The band gaps of 10 crystals that contain barium were calculated with r2SCAN in GPAW 26.7.0 and are tabulated below. The mean atomic mass is not a calculated result but follows from the chemical formula.

| crystal | band gap (eV) | mean atomic mass (u) |
|---|---|---|
| BaGe2 (CdI2 type) | 0.000 | 94.2 |
| Ba3Al2Si2 (Immm) | 0.000 | 74.6 |
| BaPtSn (P2_13) | 0.000 | 150.4 |
| BaGaAu4 (P6/mmm) | 0.000 | 165.8 |
| BaPd2As2 (I4/mmm) | 0.000 | 100.0 |
| BaAs (P-6m2) | 0.510 | 106.1 |
| Ba6Ni5O15 (R32) | 0.719 | 52.2 |
| BaSe2 (C2/c) | 1.031 | 98.4 |
| Ba3SrS6 (Imm2) | 1.659 | 69.2 |
| Ba2SrTi3O9 (P4/mmm) | 2.187 | 43.3 |

The mean atomic mass of BaPd2As2 (100.0 u) is close to that of BaSe2 (98.4 u), while the band gap is 0.000 eV and 1.031 eV respectively. Mean atomic mass and band gap tend to move in opposite directions, a higher mean atomic mass mostly going with a smaller band gap. Although the mean atomic mass of BaAs is higher than that of BaGe2 (106.1 u against 94.2 u), its band gap is larger (0.510 eV against 0.000 eV).